## Elastic constant C11 and lattice parameter a of crystals with the zinc-blende structure

Using SevenNet 0.13.0 with SevenNet-0, we obtained the elastic constant C11 and lattice parameter a of 7 crystals with the zinc-blende structure, listed in the table below.

```json
[
  {"crystal": "HfC", "C11 (GPa)": 196.82, "a (Å)": 5.0434},
  {"crystal": "InN", "C11 (GPa)": 154.91, "a (Å)": 5.0587},
  {"crystal": "SiGe", "C11 (GPa)": 114.25, "a (Å)": 5.5965},
  {"crystal": "AlAs", "C11 (GPa)": 102.65, "a (Å)": 5.7284},
  {"crystal": "InP", "C11 (GPa)": 94.87, "a (Å)": 5.9572},
  {"crystal": "InGe", "C11 (GPa)": 52.75, "a (Å)": 6.2327},
  {"crystal": "MgTe", "C11 (GPa)": 45.76, "a (Å)": 6.5112}
]
```

Sorted by elastic constant C11, the crystals stand in exactly the reverse order of that by lattice parameter a, without exception.